For 6 crystals with the hcp structure, the density of states near the Fermi level, mean nearest-neighbour distance, Fermi velocity and lattice parameter c were calculated with optB86b-vdW, using VASP 6.6.1, and are collected in the following table.

```
crystal  DOS within 0.2 eV of the Fermi level (states/eV per atom)  mean nearest-neighbour distance (Å)  mean Fermi velocity (×10⁵ m/s)  c (Å)
Ag                                                            0.29                               2.8924                            13.3  4.738
Os                                                            0.61                               2.6863                             7.8  4.337
Pt                                                            1.94                               2.7483                             3.7  4.737
Hf                                                            0.79                               3.1069                             3.6  5.018
Zr                                                            1.02                               3.1662                             3.3  5.139
Pd                                                            2.38                               2.7395                             2.5  4.602
```

Of all crystals listed, Zr has the largest lattice parameter c, at 5.139 Å, and Os the smallest, at 4.337 Å. Without exception, the crystals are ranked the same by mean nearest-neighbour distance as by lattice parameter c.